Crystals of space group Cm and their calculated transverse speeds of sound

The transverse speeds of sound given here for 11 crystals of space group Cm were obtained by calculation, with SevenNet-0 as the method and SevenNet as the code. While the other values are calculated, the mean atomic mass is simply obtained from the chemical formula.

```
crystal      mean atomic mass (u)  transverse speed of sound (km/s)
GaIn4Sb3As2                   104                              1.60
TaW2CN2                        98                              2.74
Li2SnTe3                       86                              1.16
Gd3GaO6                        64                              2.19
Al3GaSe6                       62                              2.22
TiTaNbAl9                      47                              2.32
YAlInN3                        45                              3.09
ZrHfGe2O8                      45                              2.66
Al3Ga4InN8                     37                              4.16
Al2GaInSiO8                    30                              3.85
Al2Ga2SiO8                     27                              4.42
```

The highest transverse speed of sound in this set belongs to Al2Ga2SiO8 (4.42 km/s), and the lowest transverse speed of sound belongs to Li2SnTe3 (1.16 km/s). As a broad tendency, the crystals with a higher transverse speed of sound are the ones with a lower mean atomic mass, though not in every case. The comparison between TaW2CN2 and Al3GaSe6 departs from this pattern, since TaW2CN2 has the higher transverse speed of sound, 2.74 km/s against 2.22 km/s, while its mean atomic mass is higher, 98 u against 62 u. A mean transverse speed of sound of 3.34 km/s is found for the 6 crystals that contain aluminium, and one of 2.07 km/s for the remaining crystals.